Crystals of space group I-43d: volume per atom and formation energy

The table below lists the volume per atom and formation energy of 11 crystals of space group I-43d, all calculated with PBE in VASP.

```
crystal    volume per atom (Å³)  formation energy (eV/atom)
Si3N4                       9.8                      -1.000
Dy3Ni3P4                   17.0                      -0.968
Dy3Co3As4                  18.4                      -0.746
Y3Co3As4                   18.5                      -0.751
Tb3Ni3Ge4                  18.7                      -0.604
Si3P4                      18.9                       0.043
Er3Ni3Sb4                  21.0                      -0.786
Si3As4                     21.7                       0.154
Lu3Co3Bi4                  22.3                      -0.288
Pr3Ni3Pb4                  24.2                      -0.360
Si3Sb4                     27.4                       0.339
```

Of all the crystals in the table, Si3Sb4 has the highest formation energy (0.339 eV/atom) and Si3N4 the lowest (-1.000 eV/atom). Crystals with a higher formation energy mostly also have a larger volume per atom.

Dy3Co3As4 and Er3Ni3Sb4 depart from this pattern. The formation energy is higher for Dy3Co3As4 (-0.746 eV/atom) than for Er3Ni3Sb4 (-0.786 eV/atom), yet the volume per atom of Dy3Co3As4, at 18.4 Å³, is smaller than the 21.0 Å³ found for Er3Ni3Sb4. Likewise, for Si3P4 and Pr3Ni3Pb4 the formation energy is higher for Si3P4 (0.043 eV/atom against -0.360 eV/atom), but the volume per atom does not go along with it: 18.9 Å³ for Si3P4 is smaller than 24.2 Å³ for Pr3Ni3Pb4. We split the table into the 4 crystals that contain silicon and the others. The mean formation energy is -0.116 eV/atom for the first group and -0.643 eV/atom for the second.